In this example we look at 14 crystals of space group I4/mmm. For each of them the table gives the c-axis Drude plasma energy and volume per atom, all calculated with r2SCAN using the unnamed code.

```json
[
  {"crystal": "TiIn2", "c-axis Drude plasma energy (eV)": 2.85, "volume per atom (Å³)": 21.1},
  {"crystal": "LiCd2P2", "c-axis Drude plasma energy (eV)": 6.80, "volume per atom (Å³)": 21.0},
  {"crystal": "SrCu2Ge2", "c-axis Drude plasma energy (eV)": 6.78, "volume per atom (Å³)": 18.4},
  {"crystal": "LaRu2P2", "c-axis Drude plasma energy (eV)": 5.17, "volume per atom (Å³)": 17.8},
  {"crystal": "TiTaGe", "c-axis Drude plasma energy (eV)": 3.78, "volume per atom (Å³)": 17.0},
  {"crystal": "Ta3Mo2", "c-axis Drude plasma energy (eV)": 6.10, "volume per atom (Å³)": 16.9},
  {"crystal": "Ta3Pd2", "c-axis Drude plasma energy (eV)": 3.47, "volume per atom (Å³)": 16.7},
  {"crystal": "Ti3Pd2", "c-axis Drude plasma energy (eV)": 2.73, "volume per atom (Å³)": 16.1},
  {"crystal": "AuPd3", "c-axis Drude plasma energy (eV)": 4.71, "volume per atom (Å³)": 15.5},
  {"crystal": "LuCu2Si2", "c-axis Drude plasma energy (eV)": 4.47, "volume per atom (Å³)": 15.0},
  {"crystal": "VW2", "c-axis Drude plasma energy (eV)": 6.76, "volume per atom (Å³)": 14.9},
  {"crystal": "ScCu3", "c-axis Drude plasma energy (eV)": 3.75, "volume per atom (Å³)": 13.9},
  {"crystal": "TaNi2", "c-axis Drude plasma energy (eV)": 3.85, "volume per atom (Å³)": 12.9},
  {"crystal": "ZrTi2N3", "c-axis Drude plasma energy (eV)": 3.94, "volume per atom (Å³)": 10.5}
]
```

If we sort the table by c-axis Drude plasma energy, LiCd2P2 comes out on top with 6.80 eV, and Ti3Pd2 sits at the bottom with 2.73 eV. The c-axis Drude plasma energy and the volume per atom do not seem to follow each other in any clear way for the crystals listed. A similar c-axis Drude plasma energy does not guarantee a similar volume per atom, as LiCd2P2 and VW2 show. With 6.80 eV and 6.76 eV, their c-axis Drude plasma energy hardly differs, but the volume per atom is 21.0 Å³ and 14.9 Å³ respectively. Among the crystals listed, 4 contain titanium. Their c-axis Drude plasma energy averages 3.33 eV, compared with 5.19 eV for the others.